## Crystals that contain gallium: shear modulus and mean nearest-neighbour distance

Using UPET 0.3.1 and the PET-OMat-S+D3(BJ) method, we computed the shear modulus and mean nearest-neighbour distance for 11 crystals that contain gallium, and the table gathers them in one place. The mean atomic mass in the table is not a result of the calculations. It follows directly from the chemical formula.

| crystal | structure | mean atomic mass (u) | shear modulus (GPa) | mean nearest-neighbour distance (Å) |
|---|---|---|---|---|
| Al2GaInN4 | P4/mmm | 37 | 139.04 | 2.0417 |
| GaIn3Se4 | Cm | 91 | 15.04 | 2.5899 |
| AlGaRu | Fdd2 | 66 | 91.57 | 2.5659 |
| Ga2InSe3 | Cm | 82 | 17.19 | 2.5198 |
| Ga2In2SbP3 | Cmm2 | 73 | 31.86 | 2.4714 |
| GaAlAs2 | P-4m2 | 62 | 39.89 | 2.4553 |
| Ga3In3SbP5 | P31m | 69 | 35.00 | 2.4359 |
| Ga5CuS8 | P-42m | 48 | 33.28 | 2.2717 |
| GaB3PN3 | Pmm2 | 22 | 54.19 | 1.5537 |
| Na4AlGaNi2F14 | C2/m | 26 | 37.45 | 1.9745 |
| GaIn3Se4 | Pm | 91 | 15.67 | 2.5901 |

No crystal here exceeds Al2GaInN4 in shear modulus, which reaches 139.04 GPa, and none falls below GaIn3Se4 (Cm), at 15.04 GPa. Crystals with a higher shear modulus tend to have a lower mean atomic mass. The tendency does not hold everywhere. Compared with Na4AlGaNi2F14, AlGaRu has a higher shear modulus (91.57 GPa against 37.45 GPa) but a higher mean atomic mass (66 u against 26 u). The 4 crystals that contain aluminium have a mean shear modulus of 76.99 GPa, while the rest average 28.89 GPa.